**Data for crystals that contain iron: maximum atomic spin moment, formation energy, density and mean nearest-neighbour distance**

Listed below are 10 crystals that contain iron with their maximum atomic spin moment, formation energy, density and mean nearest-neighbour distance. All values were computed with PBE using VASP 6.6.1.

```
crystal                max. spin moment of an atom (μB)  formation energy (eV/atom)  density (g/cm³)  mean nearest-neighbour distance (Å)
TaFeO4 (I-4m2)                                      3.8                     -2.1810            6.596                               1.9870
Cr2FeSnC (P4/mmm)                                   1.4                      0.0403            7.918                               2.1212
MnFe3Ni2B6 (Amm2)                                   2.0                     -0.3552            6.904                               1.9694
Al2Fe (P4/mmm)                                      1.0                     -0.3063            3.956                               2.4716
Ca2NbFeO6 (Pmm2)                                    3.4                     -2.4866            4.318                               2.0234
FeCo2Ni (I4/mmm)                                    2.6                     -0.0025            8.697                               2.4974
La4MnFeRu2Si4 (I-42m)                               2.3                     -0.6524            6.458                               2.6253
Fe2Co3Pd3 (P-4m2)                                   3.1                     -0.0005            9.738                               2.5830
FeCo2Pt (Heusler)                                   2.8                      0.0201           12.099                               2.5426
Cr3Fe3Sn2 (P-6m2)                                   2.2                      0.1856            8.178                               2.4713
```

The density ranges from 3.956 g/cm³ for Al2Fe to 12.099 g/cm³ for FeCo2Pt. Crystals with a higher density tend to have a higher formation energy. Counter to this, TaFeO4 combines a higher density than Al2Fe (6.596 g/cm³ against 3.956 g/cm³) with a lower formation energy (-2.1810 eV/atom against -0.3063 eV/atom). Averaged over the 3 crystals that contain cobalt, the density is 10.178 g/cm³. The average over the others is 6.333 g/cm³.